Table of mean nearest-neighbour distance, density of states near the Fermi level and surface energy: films that contain palladium

The mean nearest-neighbour distance, density of states near the Fermi level and surface energy below were calculated for 10 films that contain palladium with r2SCAN, using the unnamed code.

| crystal | crystal structure | film | mean nearest-neighbour distance (Å) | DOS within 0.2 eV of the Fermi level (states/eV per atom) | surface energy (J/m²) |
|---|---|---|---|---|---|
| PdSi(100) | Pnma | 13.9 Å | 2.419 | 0.4 | 1.672 |
| Ni2Pd3PtSi3(010) | Amm2 | 15.8 Å | 2.342 | 0.3 | 1.977 |
| ScZnPd(100) | Cmcm | 6.4 Å | 2.653 | 0.7 | 1.555 |
| ScPd7As2(100) | I4/mmm | 8.0 Å | 2.530 | 0.4 | 1.314 |
| Cu4Pd(010) | I4/m | 7.3 Å | 2.510 | 0.3 | 1.708 |
| ThPd2Si2(100) | I4/mmm | 6.3 Å | 2.554 | 0.6 | 1.754 |
| Ti2Pd(101) | I4/mmm | 14.7 Å | 2.683 | 0.9 | 2.206 |
| NiPdSi2(010) | Pmn2_1 | 10.7 Å | 2.332 | 0.3 | 1.783 |
| TiPdGe(10-10) | P-62m | 18.9 Å | 2.550 | 0.4 | 1.710 |
| AuPd2Te6(10-10) | P-31m | 12.3 Å | 2.647 | 0.5 | 0.637 |

A higher density of states near the Fermi level tends to go with a larger mean nearest-neighbour distance. Against this tendency, the density of states near the Fermi level of PdSi(100) exceeds that of Cu4Pd(010) (0.4 states/eV per atom against 0.3 states/eV per atom), while its mean nearest-neighbour distance is smaller: 2.419 Å against 2.510 Å.